For 10 crystals with the Heusler structure, the lattice parameter a and net spin moment per atom given here were computed with PBE, using VASP.

| crystal | a (Å) | net moment per atom (μB) |
|---|---|---|
| TmYAg2 | 7.2940 | 0.3 |
| Li2GdIn | 6.9189 | 1.8 |
| Mn2CdHg | 6.5865 | 0.0 |
| FeRu2Pb | 6.3129 | 1.1 |
| Ta2CoMo | 6.3119 | 0.2 |
| TiCo2Bi | 6.2276 | 0.4 |
| VFeRu2 | 5.9803 | 1.1 |
| MnNi2Ge | 5.8099 | 1.0 |
| MnAlFe2 | 5.6690 | 0.5 |
| Zr2TiSi | 4.7271 | 0.0 |

The largest lattice parameter a in the set belongs to TmYAg2 (7.2940 Å), and the smallest belongs to Zr2TiSi (4.7271 Å). Whatever the lattice parameter a, the net spin moment per atom varies without any evident dependence on it in this set. The crystals FeRu2Pb and Ta2CoMo have nearly the same lattice parameter a, 6.3129 Å and 6.3119 Å, but their net spin moment per atom differs clearly, at 1.1 μB and 0.2 μB.